**Films with (100) faces that contain oxygen and their net spin moment per atom, density of states near the Fermi level and work function**

Below are the net spin moment per atom, density of states near the Fermi level and work function of 8 films with (100) faces that contain oxygen. All values come from PBE calculations run in the unnamed code.

```
crystal           crystal structure                     film  net moment per atom (μB)  DOS within 0.2 eV of the Fermi level (states/eV per atom)  work function (eV)
LiLaVO4(100)                 P4/nmm                    5.7 Å                     0.083                                                        0.2                 2.7
VMnO4(100)                   Pmn2_1                    7.2 Å                     0.667                                                        0.2                 5.7
VO2(100)                          –    9 Å, O at the surface                     0.333                                                        0.4                 5.7
GaCoAgO3(100)                Pmn2_1                    8.0 Å                     0.502                                                        0.3                 4.9
CoCu2O3(100)                   Pmmn                    7.6 Å                     0.440                                                        0.7                 5.2
Ru3W3Se2O10(100)                  –  10 Å, Se at the surface                     0.109                                                        0.4                 4.6
TiVO4(100)                   Pmn2_1                    8.7 Å                     0.167                                                        0.2                 4.5
TiNbO4(100)                   I-4m2                    5.9 Å                     0.056                                                        0.3                 3.7
```

Crystals with a larger net spin moment per atom mostly have a larger work function as well, though not in every case. The trend does not hold for GaCoAgO3(100) and VO2(100). Although GaCoAgO3(100) has the larger net spin moment per atom (0.502 μB against 0.333 μB), its work function is smaller: 4.9 eV against 5.7 eV.